The values of volume per atom and minimum direct gap shown here for 10 crystals that contain titanium were obtained from calculations with rev-vdW-DF2, run in VASP 6.6.1.

```
crystal    structure  volume per atom (Å³)  minimum direct gap (eV)
ZrTiPtSe6         R3                  23.0                     0.50
Zr2TiS6         C2/m                  21.2                     0.42
HfTiS4          P3m1                  20.8                     0.48
HfTiSi2S8      I-4m2                  20.0                     1.09
TiS3          P2_1/m                  18.3                     0.29
TiPbSO2         Pmm2                  16.4                     1.11
BaSrTi2O6     P4/mmm                  12.5                     1.83
PbTiO3           R3m                  12.5                     2.24
HfTiO4        I4_1md                  11.5                     2.47
TiN2O6F2       P-3m1                  10.9                     1.24
```

The largest minimum direct gap in the table belongs to HfTiO4 (2.47 eV), the smallest to TiS3 (0.29 eV). There is a general tendency for a larger volume per atom to go with a smaller minimum direct gap. The comparison of ZrTiPtSe6 with TiS3 runs against the tendency: the volume per atom of ZrTiPtSe6 is larger (23.0 Å³ against 18.3 Å³), whereas its minimum direct gap is larger (0.50 eV against 0.29 eV). Of the crystals in the table, 5 contain oxygen. Their mean minimum direct gap is 1.78 eV, against 0.56 eV for the others.